For 6 crystals of space group Cmce the calculated formation energy and lattice parameter b are given below. The calculations used rVV10 and were run in the unnamed plane-wave code.

| crystal | formation energy (eV/atom) | b (Å) |
|---|---|---|
| Se2C | 0.66 | 5.70 |
| CuO | −0.57 | 5.49 |
| GeO | −1.17 | 4.87 |
| SnO | −1.32 | 5.32 |
| CO2 | −1.44 | 4.82 |
| LiF2 | −2.01 | 4.05 |

On the whole, the lattice parameter b rises with the formation energy: where the formation energy is higher, the lattice parameter b is mostly larger too. The tendency does not hold for GeO and SnO. Although GeO has the higher formation energy, −1.17 eV/atom compared with −1.32 eV/atom, its lattice parameter b of 4.87 Å is smaller than the 5.32 Å of SnO. Se2C has the highest formation energy here, at 0.66 eV/atom, and LiF2 the lowest, at −2.01 eV/atom.